The following values of the volume per atom and density refer to 13 crystals that contain iridium and were obtained from PBE calculations performed with VASP. The mean atomic mass in the table is not a result of the calculations but follows directly from the chemical formula.

| crystal | structure | volume per atom (Å³) | mean atomic mass (u) | density (g/cm³) |
|---|---|---|---|---|
| Co2IrN3 | P6_3/mmc | 9.1 | 59 | 10.8 |
| PrIrH2 | P4/mmm | 10.9 | 84 | 12.8 |
| Ir3RuB2 | P6/mmm | 12.8 | 117 | 15.2 |
| IrF2 | rutile | 13.6 | 77 | 9.4 |
| Cu3Ag2RhIr6 | P1 | 14.4 | 139 | 15.9 |
| Ni2Ir | antifluorite | 14.9 | 103 | 11.5 |
| Pd3IrGe | Cm | 15.1 | 117 | 12.8 |
| PtIr2 | P6/mmm | 15.3 | 193 | 20.9 |
| Al7Ir | Fm-3m | 15.3 | 48 | 5.2 |
| Al3Ir | P6_3/mmc | 15.6 | 68 | 7.3 |
| HfIrB3 | P-6m2 | 15.9 | 81 | 8.4 |
| ZrIr2 | cubic Laves | 17.1 | 159 | 15.4 |
| Ir3Sn | P-4m2 | 17.8 | 174 | 16.2 |

Taken as a whole, the data suggest that a higher mean atomic mass is usually accompanied by a higher density. HfIrB3 and Co2IrN3 illustrate that the relation is not strict: HfIrB3 has the higher mean atomic mass of the two (81 u against 59 u), yet the lower density (8.4 g/cm³ against 10.8 g/cm³). The density of HfIrB3 is below that of Co2IrN3 even though its atoms are heavier. This follows from the volume per atom, which is 15.9 Å³ for HfIrB3 and 9.1 Å³ for Co2IrN3. Among the crystals listed, PtIr2 has the highest density, at 20.9 g/cm³, and Al7Ir the lowest, at 5.2 g/cm³.